This entry gives volume per atom and longitudinal speed of sound for 10 crystals with the wurtzite structure. The values come from PBE calculations in SIESTA.

| crystal | volume per atom (Å³) | longitudinal speed of sound (km/s) |
|---|---|---|
| AlN | 10.7 | 10.55 |
| MgO | 12.4 | 7.16 |
| ZnO | 12.3 | 6.06 |
| CuH | 8.0 | 4.87 |
| MgSe | 27.5 | 4.72 |
| AlSb | 30.4 | 4.65 |
| ZnSe | 23.5 | 4.32 |
| MnSe | 26.1 | 4.10 |
| MgTe | 35.1 | 3.80 |
| HgSe | 29.8 | 3.13 |

There is a tendency here. Crystals with a higher longitudinal speed of sound usually have a smaller volume per atom. MgO goes against this: its longitudinal speed of sound is higher than that of CuH (7.16 km/s against 4.87 km/s), yet its volume per atom is larger (12.4 Å³ against 8.0 Å³).